Ionisation energy, band gap and electron affinity across films that contain sulfur

We report ionisation energy, band gap and electron affinity of 7 films that contain sulfur, all computed with r2SCAN+D3(BJ) using VASP. The underlying crystal structures were obtained by relaxation with PBE.

| crystal | crystal structure | film | ionisation energy (eV) | band gap (eV) | electron affinity (eV) |
|---|---|---|---|---|---|
| In2SeS2(100) | C2 | 19.8 Å | 6.218 | 0.75 | 5.47 |
| CdS(11-20) | NiAs type | 11.5 Å | 6.435 | 1.83 | 4.61 |
| CdHgSeS(11-20) | – | 9 Å, S at the surface | 5.960 | 1.42 | 4.54 |
| GaInS3(010) | Cm | 7.6 Å | 6.531 | 2.05 | 4.48 |
| ZnCd2S3(100) | I-4m2 | 8.1 Å | 6.226 | 2.18 | 4.05 |
| AlCuS2(110) | I-42d | 9.4 Å | 5.696 | 1.73 | 3.97 |
| Mg2SeS(11-20) | P3m1 | 10.4 Å | 6.611 | 3.64 | 2.97 |

Crystals with a larger electron affinity mostly have a smaller band gap. Counter to this, the band gap of GaInS3(010) (2.05 eV) is larger than that of AlCuS2(110) (1.73 eV), although GaInS3(010) has the larger electron affinity (4.48 eV against 3.97 eV). The electron affinity ranges from 2.97 eV for Mg2SeS(11-20) to 5.47 eV for In2SeS2(100).